Here we have 17 crystals that contain zirconium, and for each of them the maximum zone-centre phonon frequency without LO shift and volume per atom as calculated with rigid-ion Morse. The calculations were run in LAMMPS.

```
crystal             max. phonon at Γ, no LO shift (cm⁻¹)  volume per atom (Å³)
ZrSi2GeO8 (I-4)                                   1002.6                   9.9
Li2ZrNiO4 (C2/m)                                   786.2                  10.2
Zr3GeO8 (Amm2)                                     900.4                  10.8
BaZrAl2O6 (I-42m)                                  827.8                  10.8
ZrGeO4 (P2_12_12)                                  921.5                  11.0
ZrTiNi2O6 (R3)                                     799.7                  11.0
ZrGeO4 (Cmmm)                                      956.5                  11.1
SrSc2ZrO6 (Pmc2_1)                                 831.4                  12.2
ZrO2 (rutile)                                      929.1                  12.8
ZrTiO4 (P2/c)                                      919.2                  12.8
LiZr2AlO6 (Pmm2)                                   948.7                  12.9
BaSc2ZrO6 (I-42m)                                  841.9                  13.0
BaSc2ZrO6 (P4/mmm)                                 976.5                  13.2
Ca3ZrSn2O9 (Cmmm)                                 1005.5                  13.3
SrCaZr2O6 (Cmmm)                                   880.2                  13.7
CaZrO3 (R-3)                                       760.2                  13.9
BaSrZr2O6 (Fm-3m)                                  954.4                  14.6
```

The volume per atom spans from 9.9 Å³ for ZrSi2GeO8 up to 14.6 Å³ for BaSrZr2O6. Knowing the maximum zone-centre phonon frequency without LO shift of a crystal in this table tells us little about its volume per atom. Compare ZrSi2GeO8 with Ca3ZrSn2O9. The maximum zone-centre phonon frequency without LO shift is almost equal (1002.6 cm⁻¹ against 1005.5 cm⁻¹), while the volume per atom is 9.9 Å³ for the one and 13.3 Å³ for the other. Grouping by whether they contain germanium, we find a mean volume per atom of 10.7 Å³ for the 4 that do and 12.6 Å³ for those that do not.